The values of mean nearest-neighbour distance and density shown here for 11 crystals that contain zinc come from PET-OMat-S calculations carried out in UPET. The mean atomic mass was worked out from the formula of each crystal, not from the calculations.

| crystal | mean atomic mass (u) | mean nearest-neighbour distance (Å) | density (g/cm³) |
|---|---|---|---|
| Mg2ZnN2 (P-3m1) | 28.4 | 2.1407 | 4.057 |
| LiZnPS4 (I-4) | 33.1 | 2.1612 | 2.498 |
| NaScZn4N4 (P2/m) | 38.5 | 2.0877 | 5.422 |
| Y2ZnO4 (R3m) | 43.9 | 2.1194 | 4.942 |
| Zn5CdS6 (Cm) | 52.6 | 2.3705 | 4.136 |
| CaZn5 (P6/mmm) | 61.2 | 2.7207 | 5.681 |
| LaZn3Si2 (P6/mmm) | 65.2 | 2.7068 | 5.828 |
| Zn2FeW (P4/mmm) | 92.6 | 2.6421 | 10.928 |
| ZnFe2HgSb4 (P-3m1) | 108.1 | 2.6347 | 8.619 |
| ZnCd3Te4 (P3m1) | 114.1 | 2.7969 | 5.472 |
| Zn2Hg3Pb3Se8 (Cmm2) | 124.1 | 2.6432 | 6.399 |

There is a general tendency here: where the mean nearest-neighbour distance is larger, the mean atomic mass is usually higher as well. Comparing CaZn5 and ZnFe2HgSb4 shows an exception. The mean nearest-neighbour distance is larger for CaZn5 (2.7207 Å) than for ZnFe2HgSb4 (2.6347 Å). The mean atomic mass, however, is lower for CaZn5 (61.2 u) than for ZnFe2HgSb4 (108.1 u). The mean nearest-neighbour distance ranges from 2.0877 Å for NaScZn4N4 up to 2.7969 Å for ZnCd3Te4.